We calculated the bulk modulus, elastic constant C11 and basal-plane thermal expansion coefficient at 300 K of 8 crystals of space group P6_3mc with PET-OMAD-S in UPET. The table gives the values.

| crystal | bulk modulus (GPa) | C11 (GPa) | basal-plane thermal expansion coefficient at 300 K (×10⁻⁶/K) |
|---|---|---|---|
| KSnBi | 19.7 | 36.1 | 4 |
| ZnS | 76.0 | 124.5 | 7 |
| CdS | 60.3 | 83.6 | 2 |
| KSnP | 29.9 | 56.2 | 28 |
| KSnSb | 22.0 | 40.2 | 11 |
| NaSnN | 56.5 | 162.6 | 8 |
| KSnAs | 26.6 | 50.5 | 5 |
| NaSnP | 30.5 | 70.7 | 18 |

The bulk modulus ranged from 19.7 GPa for KSnBi to 76.0 GPa for ZnS, so these two crystals had the lowest and the highest bulk modulus in the set. A higher bulk modulus tended to go with a higher elastic constant C11 in this set. Comparing ZnS with NaSnN went against the tendency: the bulk modulus of ZnS was higher (76.0 GPa against 56.5 GPa), yet its elastic constant C11 was lower (124.5 GPa against 162.6 GPa). The bulk modulus decreased step by step along KSnP 29.9 GPa, KSnAs 26.6 GPa, KSnSb 22.0 GPa, KSnBi 19.7 GPa, where only one element changed, going down its group. Averaged over the 4 crystals that contain potassium, the bulk modulus was 24.6 GPa. For the other crystals, the mean was 55.8 GPa.